### Fermi velocity and density of states near the Fermi level for crystals of space group P4/mmm that contain silicon

For 8 crystals of space group P4/mmm that contain silicon, the Fermi velocity and density of states near the Fermi level were calculated in FLEUR at the LDA level and are listed in the table. The crystal structures were relaxed beforehand with PBE. Unlike the other columns, the mean atomic mass needs no calculation and follows from the formula.

| crystal | mean Fermi velocity (×10⁵ m/s) | DOS within 0.2 eV of the Fermi level (states/eV per atom) | mean atomic mass (u) |
|---|---|---|---|
| Pt2SiGe | 7.260 | 0.5 | 122.72 |
| ZrHfSi2 | 3.834 | 0.2 | 81.47 |
| Pd2SiGe | 7.564 | 0.4 | 78.39 |
| Ru2SiGe | 8.169 | 0.2 | 75.71 |
| CoWSi2 | 4.540 | 0.6 | 74.74 |
| Co2SiGe | 2.732 | 1.0 | 54.65 |
| CoRuSi2 | 3.802 | 0.5 | 54.04 |
| VCoSi2 | 1.962 | 0.9 | 41.51 |

The Fermi velocity is highest for Ru2SiGe and lowest for VCoSi2, with values of 8.169 ×10⁵ m/s and 1.962 ×10⁵ m/s. Crystals with a higher density of states near the Fermi level mostly have a lower Fermi velocity. The tendency does not hold for Pt2SiGe and ZrHfSi2. With a density of states near the Fermi level of 0.5 states/eV per atom against 0.2 states/eV per atom, Pt2SiGe still has a Fermi velocity of 7.260 ×10⁵ m/s, which is higher than the 3.834 ×10⁵ m/s of ZrHfSi2. The mean Fermi velocity is 3.259 ×10⁵ m/s for the 4 crystals that contain cobalt and 6.707 ×10⁵ m/s for all others.